Calculated change in volume per atom, density of states near the Fermi level and distance to the site's neighbours of point defects in crystals that contain tantalum

For 17 point defects in crystals that contain tantalum, the change in volume per atom, density of states near the Fermi level and distance to the site's neighbours were calculated with PBEsol in the unnamed plane-wave code. The values are collected in the following table.

```
crystal     crystal structure                                                                defect  change in volume (%)  DOS within 0.4 eV of the Fermi level (states/eV per atom)  mean distance to neighbours (Å)
Ti7TaC4                   R3m                                             W-doped, cell of 48 atoms                 -0.70                                                      0.587                             2.08
TaNb2SiC4                P3m1                                             B-doped, cell of 32 atoms                  0.71                                                      0.376                             2.13
BaTa3O6                   R3m                                                              11.1% Hf                  0.64                                                      0.351                             2.17
TaNb2C3                  P2/m                                             W-doped, cell of 24 atoms                 -0.62                                                      0.347                             2.20
ZrHf2Ta3N6               P3m1                                                              8.33% Nb                  0.02                                                      0.298                             2.22
TaNbC2                   C2/m                                                              12.5% Mo                 -0.41                                                      0.339                             2.23
TaIrO4                 Pmn2_1                                                              12.5% Sb                  1.37                                                      0.306                             2.24
Ta3SiC2              P6_3/mmc                                                                 25% B                  1.29                                                      0.398                             2.24
Ta2NbN3                 P-62c                                            Sb-doped, cell of 36 atoms                  2.28                                                      0.148                             2.32
TaMoN                  P4/nmm                                                              12.5% As                  5.20                                                      0.269                             2.42
TiTaCo8Cu2                R3m                                                              12.5% Au                  6.15                                                      1.134                             2.49
TaAlCo2               Heusler                                            Ni-doped, cell of 32 atoms                 -0.01                                                      0.599                             2.55
Ta2Si                  I4/mcm                                                              12.5% As                  0.45                                                      0.600                             2.63
Ta4SiC3              P6_3/mmc                                                              16.7% As                  0.19                                                      0.360                             2.64
TaNbAl6                  Cmmm  Hf-doped, −0.75% biaxial strain in the (010) plane, cell of 32 atoms                  0.51                                                      0.195                             2.82
TaNbWSi6                   P2                                            Ge-doped, cell of 36 atoms                  0.47                                                      0.299                             2.83
TaAl3                  I4/mmm                                            Hg-doped, cell of 36 atoms                  1.23                                                      0.211                             2.85
```

The density of states near the Fermi level ranges from 0.148 states/eV per atom for Sb-doped Ta2NbN3 to 1.134 states/eV per atom for TiTaCo8Cu2 with 12.5% Au. The values in the table reveal no clear connection between distance to the site's neighbours and density of states near the Fermi level.